We report defect formation energy and density of states near the Fermi level of 12 point defects in crystals that contain tin, all computed with PBEsol using SIESTA.

| crystal | crystal structure | defect | defect formation energy (eV) | DOS within 0.4 eV of the Fermi level (states/eV per atom) |
|---|---|---|---|---|
| Ni3Sn | Pmmn | Ni vacancy (site 1 of 2), cell of 31 atoms | 0.79 | 0.816 |
| CoCuSn2 | P-3m1 | Cu-on-Co antisite, cell of 36 atoms | 0.03 | 0.595 |
| PtSnTe4 | P2/m | C interstitial, cell of 25 atoms | 4.07 | 0.415 |
| BaSn3 | P6_3/mmc | N interstitial, cell of 25 atoms | 0.62 | 0.406 |
| InAu2Sn2Sb | P-4m2 | Sn-on-Sb antisite, cell of 24 atoms | -0.33 | 0.395 |
| In3Au2Sn | R3m | Au-on-In antisite (site 1 of 3), cell of 24 atoms | 0.40 | 0.348 |
| Ge3Sn | R3m | Ge vacancy (next to 3 Ge and 1 Sn), cell of 27 atoms | 1.25 | 0.244 |
| Si4GeSn5 | R3m | Li interstitial, cell of 31 atoms | -0.06 | 0.231 |
| Pt10Si2SnPb | Pmmm | Sn-on-Si antisite, cell of 28 atoms | 2.57 | 0.208 |
| Si3Ge2SnC2 | R3m | Ge vacancy (3-fold site), cell of 31 atoms | 0.94 | 0.198 |
| Si2GeSn | P3m1 | Si-on-Sn antisite, cell of 36 atoms | -0.37 | 0.075 |
| GeSn | wurtzite | Ge-on-Sn antisite, cell of 36 atoms | 0.12 | 0.067 |

The density of states near the Fermi level appears unrelated to the defect formation energy within this set. The defects are neutral, and their energies refer to atoms exchanged with the pure elements.